Crystals that contain scandium: calculated density, volume per atom and formation energy

Consider the 14 crystals that contain scandium in the table below, whose density, volume per atom and formation energy have been obtained from PET-OMat-S calculations run in UPET. The mean atomic mass in the table is not a result of the calculations but follows directly from the formula.

```
crystal	structure	density (g/cm³)	volume per atom (Å³)	formation energy (eV/atom)	mean atomic mass (u)
NaScI2N2	P4/mbm	3.2	29.948	-0.87	58.3
Sc3AlSi	Pm-3m	2.6	24.665	-0.13	38.0
Sc5Pb3	P6_3/mcm	7.1	24.618	-0.47	105.8
Sc2AlAs3	P-6m2	4.6	20.441	-0.84	56.9
LaScCrGa6	F-43m	6.4	19.006	-0.39	72.7
Sc4Al3Ru	Im-3m	4.1	18.453	-0.50	45.2
LuSc3Os8	P3m1	14.9	17.043	-0.39	152.6
YScN2	Imma	5.1	13.178	-1.81	40.5
Y4Sc2AlInN8	Pm	5.6	12.924	-1.41	43.7
Sc2AlIn2BN6	Cm	4.9	12.379	-0.85	36.8
YSc7N8	P2/m	4.5	11.936	-1.92	32.2
Sc3GaN4	Fmmm	4.8	11.196	-1.45	32.6
Sc7AlN8	R-3m	4.2	11.147	-1.85	28.4
ScAlBN3	P-3m1	3.3	10.466	-0.63	20.8
```

Of all the crystals in the table, NaScI2N2 has the largest volume per atom, 29.948 Å³, and ScAlBN3 the smallest, 10.466 Å³. There is a general tendency for the mean atomic mass to be higher in crystals whose volume per atom is larger, even if not every pair follows it. Sc3AlSi and LuSc3Os8 go against this tendency. Sc3AlSi has the larger volume per atom (24.665 Å³ against 17.043 Å³), yet its mean atomic mass is lower: 38.0 u against 152.6 u. If we split the table, the 8 crystals that contain nitrogen come to a mean volume per atom of 14.147 Å³, and the remaining ones to 20.704 Å³. Compare Sc3AlSi and Sc5Pb3. Their volume per atom is almost equal (24.665 Å³ and 24.618 Å³), while the mean atomic mass is 38.0 u for the first and 105.8 u for the second.